Formation energy, shear modulus and transverse speed of sound of crystals of three elements from calculation

We calculated the formation energy, shear modulus and transverse speed of sound of 14 crystals of three elements with PET-OMat-S, using UPET, and collect the results in the table below.

```
crystal    structure  formation energy (eV/atom)  shear modulus (GPa)  transverse speed of sound (km/s)
V5CN4           I4/m                     −0.9396                143.9                             4.868
Mn3Fe8Co         R32                      0.0399                124.8                             3.717
TaAl2Co       P4/mmm                     −0.2549                 78.1                             3.044
Sc5AlN6         P31m                     −1.7383                 72.4                             4.511
AlGa4P5          I-4                     −0.4618                 49.4                             3.671
Si5Ge2Sn        Amm2                      0.0800                 46.1                             3.547
Al6SbAs5          Cm                     −0.4053                 37.6                             3.186
NbPtSi2       P4/mmm                     −0.4629                 35.6                             1.922
Ge2SeS        P4/mmm                     −0.1877                 34.3                             2.635
SiGe3Sn2        P3m1                      0.0798                 32.1                             2.551
Al5Sb4P         Imm2                     −0.2150                 30.8                             2.822
FeMo4S8        F-43m                     −0.6969                 25.1                             2.257
Ga4In3Sb7        R3m                     −0.1097                 21.4                             2.002
MgSiAs2         P3m1                     −0.1441                 16.2                             2.186
```

Values of the transverse speed of sound span the interval between 1.922 km/s, found for NbPtSi2, and 4.868 km/s, found for V5CN4. A higher transverse speed of sound is, for most of the crystals, accompanied by a higher shear modulus. Comparing Al5Sb4P and NbPtSi2 shows a deviation from this behaviour, since Al5Sb4P combines a higher transverse speed of sound (2.822 km/s against 1.922 km/s) with a shear modulus that is lower (30.8 GPa against 35.6 GPa).